### Band gap, Poisson's ratio and transverse speed of sound for a set of crystals of space group Imm2 that contain sulfur

Below are calculated values of the band gap, Poisson's ratio and transverse speed of sound for 7 crystals of space group Imm2 that contain sulfur. The method is PBEsol, and the program is GPAW.

| crystal | band gap (eV) | Poisson's ratio | transverse speed of sound (km/s) |
|---|---|---|---|
| Cd5TeSe2S2 | 0.25 | 0.355 | 1.74 |
| TaNbCS | 0.00 | 0.224 | 4.11 |
| Na5LiS3 | 2.59 | 0.277 | 2.96 |
| NaLi5S3 | 3.30 | 0.237 | 3.82 |
| Zn2BeS3 | 2.86 | 0.285 | 3.36 |
| Mg3TeSeS | 1.87 | 0.363 | 2.09 |
| ZnCd2S3 | 1.21 | 0.347 | 2.18 |

The band gap ranges from 0.00 eV for TaNbCS to 3.30 eV for NaLi5S3. Knowing the band gap of a crystal here says little about its transverse speed of sound.